Computed minimum optical phonon frequency, Debye temperature and shear modulus of crystals that contain phosphorus

Calculations with PET-OMAD-S in UPET supplied the minimum optical phonon frequency, Debye temperature and shear modulus shown here for 14 crystals that contain phosphorus.

```json
[
  {"crystal": "In2B2SbP3 (Cmm2)", "min. optical phonon at Γ (cm⁻¹)": 37, "elastic Debye temperature (K)": 243, "shear modulus (GPa)": 18.89},
  {"crystal": "Ag6BiPS6 (R3)", "min. optical phonon at Γ (cm⁻¹)": 12, "elastic Debye temperature (K)": 138, "shear modulus (GPa)": 7.81},
  {"crystal": "Al3P2N (P3m1)", "min. optical phonon at Γ (cm⁻¹)": 86, "elastic Debye temperature (K)": 536, "shear modulus (GPa)": 43.90},
  {"crystal": "AlGa3InP5 (R3m)", "min. optical phonon at Γ (cm⁻¹)": 45, "elastic Debye temperature (K)": 380, "shear modulus (GPa)": 39.82},
  {"crystal": "AlPO4 (I-4)", "min. optical phonon at Γ (cm⁻¹)": 116, "elastic Debye temperature (K)": 418, "shear modulus (GPa)": 22.25},
  {"crystal": "Ga2In4Sb3P3 (P3m1)", "min. optical phonon at Γ (cm⁻¹)": 26, "elastic Debye temperature (K)": 239, "shear modulus (GPa)": 24.95},
  {"crystal": "LiYZnP2 (Pmmm)", "min. optical phonon at Γ (cm⁻¹)": 73, "elastic Debye temperature (K)": 405, "shear modulus (GPa)": 43.72},
  {"crystal": "Ga2BAs2P (Imm2)", "min. optical phonon at Γ (cm⁻¹)": 76, "elastic Debye temperature (K)": 412, "shear modulus (GPa)": 53.98},
  {"crystal": "Ag6SbPS6 (R3)", "min. optical phonon at Γ (cm⁻¹)": 19, "elastic Debye temperature (K)": 121, "shear modulus (GPa)": 5.48},
  {"crystal": "NaSrP (P-62m)", "min. optical phonon at Γ (cm⁻¹)": 89, "elastic Debye temperature (K)": 338, "shear modulus (GPa)": 28.36},
  {"crystal": "TaWMoP3 (P-6)", "min. optical phonon at Γ (cm⁻¹)": 143, "elastic Debye temperature (K)": 448, "shear modulus (GPa)": 114.42},
  {"crystal": "Ga6Sb5P (Cm)", "min. optical phonon at Γ (cm⁻¹)": 39, "elastic Debye temperature (K)": 251, "shear modulus (GPa)": 28.03},
  {"crystal": "BaCaPd4P4 (I4/mmm)", "min. optical phonon at Γ (cm⁻¹)": 71, "elastic Debye temperature (K)": 329, "shear modulus (GPa)": 45.18},
  {"crystal": "AlIn5P6 (P-4m2)", "min. optical phonon at Γ (cm⁻¹)": 48, "elastic Debye temperature (K)": 308, "shear modulus (GPa)": 32.23}
]
```

Among all entries, Al3P2N shows the highest Debye temperature (536 K) and Ag6SbPS6 the lowest (121 K). Crystals with a higher Debye temperature mostly have a higher minimum optical phonon frequency as well, though not without exceptions. Al3P2N and AlPO4 run against this tendency: Al3P2N has the higher Debye temperature of the two (536 K against 418 K), yet its minimum optical phonon frequency is lower (86 cm⁻¹ against 116 cm⁻¹). The 4 crystals that contain antimony have a mean Debye temperature of 214 K, the others one of 371 K.